Crystals that contain oxygen: band gaps

We calculate the band gaps of 12 crystals that contain oxygen. We use PBE0@PBE and run the calculations in GPAW. The table below shows the results. The geometries are those relaxed with PBEsol, not with the method used for the values. The mean atomic mass is not a calculated result. It follows from the formula alone.

| crystal | structure | mean atomic mass (u) | band gap (eV) |
|---|---|---|---|
| WMoO6 | P4mm | 47 | 2.41 |
| Si2GeSnO8 | P1 | 31 | 5.86 |
| Zn2Al3GaO8 | R-3m | 29 | 6.24 |
| NaHO | R3m | 13 | 5.97 |
| ZrTeO4 | Cmmm | 47 | 2.76 |
| Na2SiO3 | Cmc2_1 | 20 | 6.45 |
| BaZrAl2O6 | P4/mmm | 38 | 4.29 |
| KNbO2 | P6_3/mmc | 41 | 2.61 |
| RbAgO | P4/nmm | 70 | 2.30 |
| Li8Te3O | Pm-3m | 38 | 2.91 |
| CO2 | C2/c | 15 | 10.04 |
| Ba2ZrPbO6 | P4/mmm | 67 | 2.59 |

At the top of the band gap scale stands CO2, with 10.04 eV. At the bottom stands RbAgO, with 2.30 eV. The band gap and the mean atomic mass tend to move in opposite directions. A larger band gap usually goes with a lower mean atomic mass. An exception is Na2SiO3 against NaHO. Its band gap is larger (6.45 eV against 5.97 eV), yet its mean atomic mass is higher (20 u against 13 u). The band gap of KNbO2 is 2.61 eV. The band gap of Ba2ZrPbO6 is 2.59 eV, nearly the same. Yet the mean atomic mass is 41 u for KNbO2 and 67 u for Ba2ZrPbO6.